The following table presents the formation energy, minimum direct gap and volume per atom of 14 crystals that contain scandium, as calculated with r2SCAN using VASP. The column for mean atomic mass is derived from the composition of each crystal rather than from the calculations.

```
crystal               formation energy (eV/atom)  minimum direct gap (eV)  volume per atom (Å³)  mean atomic mass (u)
Sc3In2N5 (R3m)                           −1.1648                    1.383                  15.0                    43
ScPb2BiO6 (Pmm2)                         −1.7685                    0.223                  14.6                    76
ScInCd2O5 (P6_3/mmc)                     −2.0251                    1.339                  14.5                    52
Ba2ScNbO6 (Amm2)                         −3.4203                    2.050                  14.2                    51
YScInN3 (I4mm)                           −1.3432                    1.088                  13.0                    48
Y3Sc4N7 (R3m)                            −2.0809                    1.095                  12.8                    39
YSc2N3 (Immm)                            −2.0963                    0.956                  12.6                    37
La2ScGaO6 (Fm-3m)                        −3.3474                    3.631                  12.5                    49
YSc5N6 (P4/mmm)                          −2.1413                    0.319                  12.1                    33
YSc2GaN4 (Pmmm)                          −1.5789                    0.967                  11.8                    38
Sc3Al2BN6 (P3m1)                         −1.3961                    3.053                  11.8                    24
ScAlN2 (P-6m2)                           −1.6485                    2.287                  11.7                    25
Sc2AsPO8 (I-4m2)                         −2.8539                    4.968                  11.1                    27
La2ScAl3O9 (P-3m1)                       −3.5126                    2.610                  10.4                    37
```

- Of all the entries, Sc3In2N5 shows the largest volume per atom (15.0 Å³), while La2ScAl3O9 shows the smallest volume per atom (10.4 Å³).
- As a rule, though with some deviations, the crystals whose volume per atom is larger are also those whose mean atomic mass is higher.
- Sc3Al2BN6 and La2ScAl3O9 do not follow the tendency. The volume per atom is 11.8 Å³ for Sc3Al2BN6 and 10.4 Å³ for La2ScAl3O9, so larger for Sc3Al2BN6, while the mean atomic mass of Sc3Al2BN6 (24 u) is lower than that of La2ScAl3O9 (37 u).
- A comparison of averages gives a mean volume per atom of 14.2 Å³ for the 3 crystals that contain indium, against 12.3 Å³ for all other entries.